**Change in volume per atom, density of states near the Fermi level and distance to the site's neighbours of point defects in crystals that contain tellurium**

The table lists change in volume per atom, density of states near the Fermi level and distance to the site's neighbours for 12 point defects in crystals that contain tellurium, all calculated with r2SCAN in VASP.

```
crystal     crystal structure                      defect  change in volume (%)  DOS within 0.4 eV of the Fermi level (states/eV per atom)  mean distance to neighbours (Å)
Ti4TeS3                 P-6m2                     6.25% W                -0.403                                                       0.70                             2.47
ScTe                 P6_3/mmc                       25% W                -2.663                                                       0.63                             2.78
RhTe2                    Pa-3  As-doped, cell of 24 atoms                -1.575                                                       0.59                             2.62
PtTe                NiAs type  Li-doped, cell of 32 atoms                 0.350                                                       0.51                             2.86
NbTe2                    C2/m  Bi-doped, cell of 27 atoms                -0.363                                                       0.46                             2.93
PdTe2               CdI2 type  Pt-doped, cell of 27 atoms                 0.320                                                       0.43                             2.70
InTe                rock salt  Se-doped, cell of 32 atoms                -0.990                                                       0.43                             3.01
GeSb2Te4                 R-3m  In-doped, cell of 28 atoms                 0.979                                                       0.43                             3.02
PtBiTe                  P2_13  Cl-doped, cell of 24 atoms                -0.126                                                       0.40                             2.86
In4Te3                   R-3m  Pb-doped, cell of 28 atoms                 1.303                                                       0.39                             3.22
GaIn2Te2Se               P3m1                      25% Pb                 3.161                                                       0.30                             3.25
Cu3PTe4                 I-42m  Cd-doped, cell of 32 atoms                 2.744                                                       0.26                             2.83
```

The density of states near the Fermi level broadly runs against the change in volume per atom: a larger change in volume per atom usually comes with a lower density of states near the Fermi level. Compare Li-doped PtTe with Se-doped InTe: Li-doped PtTe has the larger change in volume per atom (0.350 % against -0.990 %) but the higher density of states near the Fermi level (0.51 states/eV per atom against 0.43 states/eV per atom).

Ti4TeS3 with 6.25% W and As-doped RhTe2 also go against the trend. Ti4TeS3 with 6.25% W has the larger change in volume per atom (-0.403 % against -1.575 %), yet its density of states near the Fermi level is higher (0.70 states/eV per atom against 0.59 states/eV per atom). The highest density of states near the Fermi level in the table is that of Ti4TeS3 with 6.25% W (0.70 states/eV per atom), the lowest that of Cd-doped Cu3PTe4 (0.26 states/eV per atom). The 3 crystals that contain indium have a mean density of states near the Fermi level of 0.37 states/eV per atom, the others one of 0.49 states/eV per atom.